For each of 9 crystals of space group P4/mmm, volume per atom and formation energy are given. These were obtained with PBEsol, run in GPAW 26.7.0.

| crystal | volume per atom (Å³) | formation energy (eV/atom) |
|---|---|---|
| LiBi | 23.193 | -0.400 |
| WMoO6 | 13.646 | -2.021 |
| CsK | 87.028 | 0.002 |
| RbKZn2F6 | 13.570 | -2.542 |
| NbAg2Rh | 16.102 | 0.161 |
| Al6RhIr5 | 13.382 | -0.935 |
| AuSn3 | 25.420 | 0.076 |
| Lu6ZnPbC2 | 20.651 | -0.490 |
| Ta2NbRu3 | 15.575 | -0.263 |

Where the volume per atom is larger, the formation energy is usually higher as well. Against this trend, the formation energy of LiBi (-0.400 eV/atom) is lower than that of NbAg2Rh (0.161 eV/atom), even though the volume per atom of LiBi (23.193 Å³) is larger than that of NbAg2Rh (16.102 Å³).